**Net spin moments per atom of crystals of three elements from calculation**

Using SIESTA 5.4.2 with optB88-vdW, the net spin moments per atom were calculated for 11 crystals of three elements, and the table below presents them side by side. It should be kept in mind that the geometries come from a prior relaxation with rev-vdW-DF2. While the other values are calculated, the mean atomic mass simply follows from the chemical formula of each crystal.

| crystal | structure | net moment per atom (μB) | mean atomic mass (u) |
|---|---|---|---|
| ReMoTe4 | P-6m2 | 0.07 | 132.09 |
| CoSb2Te4 | R-3m | 0.10 | 116.12 |
| CrSbI | P-6m2 | 1.05 | 100.22 |
| V4Te7Se | P3m1 | 0.30 | 97.99 |
| VTeSe | P-3m1 | 0.30 | 85.84 |
| VAsI | P-6m2 | 0.67 | 84.25 |
| ReWS4 | P-6m2 | 0.07 | 83.05 |
| MoSn2S6 | C2/m | 0.07 | 58.41 |
| Mn2Sb2O5 | P-3m1 | 1.11 | 48.15 |
| NiPS3 | C2/m | 0.00 | 37.17 |
| MnPS3 | C2/m | 0.99 | 36.42 |

The net spin moment per atom ranges from 0.00 μB for NiPS3 up to 1.11 μB for Mn2Sb2O5, so these two crystals mark the smallest and the largest net spin moment per atom in the table. The net spin moment per atom does not appear to follow the mean atomic mass in any clear way for these crystals. A close similarity in mean atomic mass does not guarantee one in net spin moment per atom. VAsI (84.25 u) and ReWS4 (83.05 u) are a case in point, with a net spin moment per atom of 0.67 μB and 0.07 μB.